# Computed formation energy, mean nearest-neighbour distance and density of crystals of space group P3m1 that contain nitrogen

All 9 crystals of space group P3m1 that contain nitrogen in the table were calculated in VASP with r2SCAN, and the formation energy, mean nearest-neighbour distance and density given are the resulting values.

```json
[
  {"crystal": "TaVN2", "formation energy (eV/atom)": -1.1051, "mean nearest-neighbour distance (Å)": 2.01, "density (g/cm³)": 9.475},
  {"crystal": "Ta2NbN3", "formation energy (eV/atom)": -0.9375, "mean nearest-neighbour distance (Å)": 1.97, "density (g/cm³)": 10.542},
  {"crystal": "Al2B4PN5", "formation energy (eV/atom)": -0.8466, "mean nearest-neighbour distance (Å)": 1.66, "density (g/cm³)": 3.191},
  {"crystal": "Al2InBN4", "formation energy (eV/atom)": -0.8200, "mean nearest-neighbour distance (Å)": 1.79, "density (g/cm³)": 4.647},
  {"crystal": "InCuNF", "formation energy (eV/atom)": -0.6239, "mean nearest-neighbour distance (Å)": 2.02, "density (g/cm³)": 5.752},
  {"crystal": "Ga6AsP2N3", "formation energy (eV/atom)": -0.2765, "mean nearest-neighbour distance (Å)": 2.09, "density (g/cm³)": 5.180},
  {"crystal": "Al3In3Sb4N2", "formation energy (eV/atom)": -0.0715, "mean nearest-neighbour distance (Å)": 2.35, "density (g/cm³)": 5.172},
  {"crystal": "In3Sb2N", "formation energy (eV/atom)": 0.1477, "mean nearest-neighbour distance (Å)": 2.51, "density (g/cm³)": 5.923},
  {"crystal": "GaSb3N4", "formation energy (eV/atom)": 0.3759, "mean nearest-neighbour distance (Å)": 2.07, "density (g/cm³)": 5.367}
]
```

Of all the entries, GaSb3N4 comes out with the highest formation energy (0.3759 eV/atom) and TaVN2 with the lowest formation energy (-1.1051 eV/atom). Broadly speaking, crystals whose mean nearest-neighbour distance is larger mostly have a higher formation energy too. This does not hold for TaVN2 and Al2B4PN5. The mean nearest-neighbour distance of TaVN2 is larger (2.01 Å against 1.66 Å), but its formation energy of -1.1051 eV/atom is lower than the -0.8466 eV/atom of Al2B4PN5. Al3In3Sb4N2 and GaSb3N4 go against the tendency as well. With 2.35 Å, Al3In3Sb4N2 has the larger mean nearest-neighbour distance (the figure for GaSb3N4 is 2.07 Å), but at -0.0715 eV/atom its formation energy is lower than that of GaSb3N4, 0.3759 eV/atom.